# Computed distance to the site's neighbours, maximum gap near the Fermi level, change in volume per atom and substitution energy for point defects in crystals that contain germanium

Listed below are the distance to the site's neighbours, maximum gap near the Fermi level, change in volume per atom and substitution energy of 9 point defects in crystals that contain germanium, as calculated in VASP 6.6.1 with PBE.

| crystal | crystal structure | defect | mean distance to neighbours (Å) | max. gap near the Fermi level (eV) | change in volume (%) | substitution energy (eV) |
|---|---|---|---|---|---|---|
| Si3GeC4 | P3m1 | N-doped, cell of 32 atoms | 1.9490 | 1.2 | −0.405 | 0.197 |
| Si2GeSn3N8 | Pm | Ce-doped, cell of 28 atoms | 2.2344 | 1.1 | 1.119 | −3.111 |
| Si7Ge | P-4m2 | B-doped, −3% biaxial strain in the (001) plane, cell of 32 atoms | 2.0710 | 0.3 | −1.281 | 0.425 |
| Ge2SnTeSe2 | P3m1 | Ga-doped, cell of 24 atoms | 2.8100 | 0.4 | −2.105 | 0.202 |
| Si5GeN8 | I-4 | O-doped, cell of 28 atoms | 1.8904 | 1.9 | 1.598 | −0.322 |
| Zn2GeSnO6 | R3 | Ga-doped, cell of 40 atoms | 2.0196 | 1.3 | 0.718 | 1.111 |
| Ge3N4 | I-43d | In-doped, cell of 28 atoms | 2.0998 | 1.2 | 3.416 | 2.005 |
| TiGeO4 | Cmmm | V-doped, cell of 24 atoms | 1.9450 | 0.6 | −0.952 | 2.164 |
| GeSn3O8 | Immm | Ga-doped, cell of 24 atoms | 2.0284 | 0.8 | −1.751 | 1.452 |

- In most cases, a larger maximum gap near the Fermi level is accompanied by a larger change in volume per atom.
- The tendency does not hold for N-doped Si3GeC4 and Ce-doped Si2GeSn3N8. The maximum gap near the Fermi level is 1.2 eV for N-doped Si3GeC4 and 1.1 eV for Ce-doped Si2GeSn3N8, but the change in volume per atom of N-doped Si3GeC4, −0.405 %, is smaller than the 1.119 % of Ce-doped Si2GeSn3N8.
- Of the crystals in the table, In-doped Ge3N4 has the largest change in volume per atom (3.416 %) and Ga-doped Ge2SnTeSe2 the smallest (−2.105 %).

Only neutral defects are treated, with energies defined relative to the pure elements as the source and sink of atoms.